### Calculated minimum direct gap and effective hole mass for crystals that contain scandium

Below are calculated values of the minimum direct gap and effective hole mass for 9 crystals that contain scandium. The method throughout was optB88-vdW, run in CP2K. Before these calculations, all structures were relaxed with PBEsol. Whether every crystal here can actually be made is not something these calculations tell us. Some are known only on paper.

| crystal | minimum direct gap (eV) | hole mass (mₑ) |
|---|---|---|
| Sc5GaN6 (P2/m) | 0.344 | 0.39 |
| Sc2AlN3 (I4/mmm) | 0.423 | 0.35 |
| Sc5InN6 (P2/m) | 0.549 | 0.45 |
| YSc3InN5 (Imm2) | 0.734 | 0.47 |
| YScGa2N4 (R3m) | 1.092 | 0.53 |
| YSc2InN4 (R-3m) | 1.592 | 0.42 |
| ScInN2 (P-4m2) | 1.982 | 1.10 |
| Sc3Al2BN6 (Cm) | 2.518 | 1.29 |
| SrSc2HfO6 (Imm2) | 3.928 | 1.21 |

Taken across the table, the crystals with the larger effective hole mass mostly show the larger minimum direct gap too. It does not hold for YSc3InN5 against YSc2InN4: effective hole mass 0.47 mₑ against 0.42 mₑ, but minimum direct gap 0.734 eV against 1.592 eV, so the minimum direct gap of YSc3InN5 is smaller. The largest minimum direct gap in the table belongs to SrSc2HfO6 (3.928 eV), and the smallest to Sc5GaN6 (0.344 eV).